### Computed effective electron mass and formation energy of crystals of three elements

The table lists effective electron mass and formation energy for 10 crystals of three elements. We compute every value with rev-vdW-DF2, running Quantum ESPRESSO 7.5.

| crystal | structure | electron mass (mₑ) | formation energy (eV/atom) |
|---|---|---|---|
| Sb3As5Se12 | Pm | 0.319 | -0.145 |
| InBN2 | Amm2 | 0.214 | 0.063 |
| GeBi4Te7 | P-3m1 | 0.111 | -0.206 |
| GeBi2Se4 | R3m | 0.312 | -0.322 |
| BeGeF4 | Pnma | 1.043 | -2.754 |
| Ga2PI | R3m | 0.305 | -0.235 |
| HfSn4Se10 | P-3m1 | 0.394 | -0.538 |
| WMo3S8 | P-6m2 | 0.620 | -1.020 |
| PtSnS4 | P3m1 | 0.544 | -0.489 |
| WMoS4 | P-3m1 | 0.635 | -1.002 |

The table shows a clear tendency. Crystals whose effective electron mass is larger mostly have a formation energy that is lower. One exception shows up with Sb3As5Se12 and Ga2PI: Sb3As5Se12 has the larger effective electron mass (0.319 mₑ against 0.305 mₑ), and still its formation energy is higher, -0.145 eV/atom against -0.235 eV/atom. InBN2 has the highest formation energy in the table, 0.063 eV/atom, and BeGeF4 has the lowest, -2.754 eV/atom.